**The outward shift of the neighbours and defect formation energy of point defects in crystals that contain tin**

This section collects the outward shift of the neighbours and defect formation energy of 17 point defects in crystals that contain tin. Every value was obtained from PET-MAD-S 1.6 calculations carried out in UPET 0.3.1.

```
crystal    crystal structure                                                                                              defect  mean outward shift of neighbours (Å)  defect formation energy (eV)
Si5Ge7Sn2               Imm2                                                          Ge vacancy (site 2 of 4), cell of 27 atoms                                 −0.47                           2.2
ZnSnTeC                  R3m                                                                 Sn-on-Zn antisite, cell of 28 atoms                                  0.05                           1.8
Pt2SnTe6               P-3m1                                                                        Sn vacancy, cell of 35 atoms                                 −0.11                           2.3
NiAg2Sn               P4/nmm                                                                 Ag-on-Sn antisite, cell of 32 atoms                                  0.01                           0.5
Sn4As3                  R-3m                                                          Sn vacancy (6-fold site), cell of 27 atoms                                  0.06                           0.8
ZnAg6Sn                 Pmm2                                                                 Sn-on-Zn antisite, cell of 32 atoms                                  0.06                           0.2
Sn                  P6_3/mmc                                                          Sn vacancy (site 1 of 2), cell of 31 atoms                                 −0.46                           2.0
Ge7Sn                   P3m1                                                   Sn-on-Ge antisite (site 3 of 7), cell of 32 atoms                                  0.11                           0.2
Nb3Sn                  Pm-3n                                                                 Nb-on-Sn antisite, cell of 32 atoms                                 −0.04                           1.3
SiGeSn2                P-4m2                                                                        Si vacancy, cell of 31 atoms                                 −0.36                           1.5
Ti3Sn               P6_3/mmc                                                                 Sn-on-Ti antisite, cell of 24 atoms                                  0.02                           0.1
Si2Ge3Sn               I-4m2  Sn-on-Ge antisite (next to 2 Si and 2 Sn), +1% biaxial strain in the (001) plane, cell of 54 atoms                                  0.12                           0.4
Si3GeSn                  R3m                                                          Si vacancy (site 1 of 6), cell of 29 atoms                                 −0.52                           3.0
InAg6Sn               P4/mmm                                          Ag vacancy (next to 8 Ag, 2 In and 2 Sn), cell of 31 atoms                                 −0.04                           0.5
TaSn2                 I4/mcm                                                                 Sn-on-Ta antisite, cell of 24 atoms                                  0.11                           0.7
ZnSnAs2                  R3m                                                                 As-on-Zn antisite, cell of 28 atoms                                  0.09                           1.9
Si11Sn                    Cm                                                  Sn-on-Si antisite (site 7 of 11), cell of 36 atoms                                  0.16                          −1.5
```

At 0.16 Å, the outward shift of the neighbours of the Sn-on-Si antisite in Si11Sn is largest among these crystals, and at −0.52 Å, that of the Si vacancy in Si3GeSn is smallest. Sorting the crystals by outward shift of the neighbours reveals a general tendency for the defect formation energy to be lower where the outward shift of the neighbours is larger. A counterexample is provided by the As-on-Zn antisite in ZnSnAs2, whose outward shift of the neighbours of 0.09 Å is larger than the −0.04 Å of the Ag vacancy in InAg6Sn, while its defect formation energy of 1.9 eV is higher than that of the Ag vacancy in InAg6Sn, which is 0.5 eV. The same kind of departure appears for the Sn-on-Ta antisite in TaSn2 and the Sn-on-Ti antisite in Ti3Sn. The outward shift of the neighbours is larger for the Sn-on-Ta antisite in TaSn2 than for the Sn-on-Ti antisite in Ti3Sn (0.11 Å and 0.02 Å), and yet the defect formation energy of the Sn-on-Ta antisite in TaSn2 is higher (0.7 eV, compared with 0.1 eV).

The energies listed are for neutral defects, where atoms are exchanged with the pure elements.